## Maximum atomic spin moments of crystals that contain manganese

This table brings together 16 crystals that contain manganese and reports their maximum atomic spin moments, which we compute with PBE in VASP. All calculations start from structures that PBEsol had already relaxed. The mean atomic mass does not come from the calculations but follows directly from the formula.

```
crystal       structure  max. spin moment of an atom (μB)  mean atomic mass (u)
Mn3ZnO4            R-3m                               4.3                 36.77
MnZnSe2            P3m1                               4.3                 69.56
MnZnTe2             R3m                               4.2                 93.88
MnAg2SnS4         I-42m                               4.1                 64.70
MnAu2            I4/mmm                               3.8                149.63
Mn2NiAuSb2        P-62m                               3.7                101.51
LiMg6MnO8        P4/mmm                               3.6                 20.98
Mn2ZnAu          P4/mmm                               3.5                 93.06
Mn2Cu4PtSnS8       Amm2                               3.4                 58.40
Mn2Ni3Pt3          Pmmm                               3.4                108.90
Nb4MnS8        P6_3/mmc                               3.2                 52.54
MnOsSn         P6_3/mmc                               3.1                121.29
MnFe3Co2Pt2        Pmmm                               3.0                 91.31
MnZn3            P4/mmm                               2.7                 62.77
MnGa2Co          I4/mmm                               2.6                 63.33
VMnAs            P4/nmm                               2.5                 60.27
```

The mean atomic mass varies from crystal to crystal without any evident link to the maximum atomic spin moment.